**Calculated maximum shift of a host atom and defect formation energy of arsenic vacancies**

Calculations with r2SCAN in the unnamed code gave the maximum shift of a host atom and defect formation energy shown below for 12 arsenic vacancies.

```
crystal     crystal structure                                                      defect  max. shift of a host atom (Å)  defect formation energy (eV)
LuAsO4               I4_1/amd                                As vacancy, cell of 47 atoms                            1.8                           9.6
ZrAs                 P6_3/mmc                  As vacancy (site 2 of 2), cell of 31 atoms                            0.1                           4.0
TaNb7As2P6                 Cm                 As vacancy (next to 6 Nb), cell of 31 atoms                            0.1                           3.9
In7As6P                    R3                  As vacancy (site 2 of 2), cell of 27 atoms                            0.7                           3.0
In2SbAs                 P-4m2                                As vacancy, cell of 31 atoms                            0.3                           3.0
In2CdSiAs4              I-42m                                As vacancy, cell of 31 atoms                            0.8                           2.9
Ga2AsN                     Cm                  As vacancy (site 1 of 4), cell of 31 atoms                            0.5                           2.2
BeSnAsP                    Cc                                As vacancy, cell of 31 atoms                            0.4                           2.1
ScPd7As2               I4/mmm                                As vacancy, cell of 29 atoms                            0.1                           1.8
Zn3CdAs8                 C222  As vacancy (next to 2 As, 1 Cd and 1 Zn), cell of 23 atoms                            0.7                           1.7
AgBiAsI                   R3m                                As vacancy, cell of 27 atoms                            1.0                           1.1
CdPbAs2                 I-42d                                As vacancy, cell of 31 atoms                            0.6                           0.6
```

No clear relation between the defect formation energy and the maximum shift of a host atom is apparent in these data. The defect formation energy ranges from 0.6 eV for the As vacancy in CdPbAs2 to 9.6 eV for the As vacancy in LuAsO4.

The defects are neutral. Their energies are for atoms exchanged with the pure elements.